Below are 6 point defects in crystals that contain gallium with their outward shift of the neighbours and gap between filled and empty levels, as calculated in the unnamed code with PBE+D3(BJ).

```
crystal	crystal structure	defect	mean outward shift of neighbours (Å)	gap between filled and empty levels (eV)
Ga3InTeSe3	P3m1	Ga-on-In antisite, −0.75% biaxial strain in the (0001) plane, cell of 32 atoms	-0.14	0.516
GaIn3TeSe3	P3m1	In-on-Ga antisite, cell of 32 atoms	0.13	0.353
Ga3InTe2Se2	P3m1	Te vacancy (site 1 of 2), cell of 31 atoms	-0.22	0.043
Ga3InSe3S	P3m1	Ga vacancy (next to 1 Ga and 3 S), +2% biaxial strain in the (0001) plane, cell of 31 atoms	0.20	0.000
GaS	R-3m	Ga vacancy, +2.4% biaxial strain in the (0001) plane, cell of 51 atoms	-0.60	0.000
Ga8Se5S3	P3m1	Ga vacancy (site 1 of 8), cell of 47 atoms	0.01	0.000
```

The gap between filled and empty levels and the outward shift of the neighbours show no obvious trend against each other in this set. If we split the table, the 3 crystals that contain sulfur average 0.000 eV in gap between filled and empty levels, and the remaining ones 0.304 eV.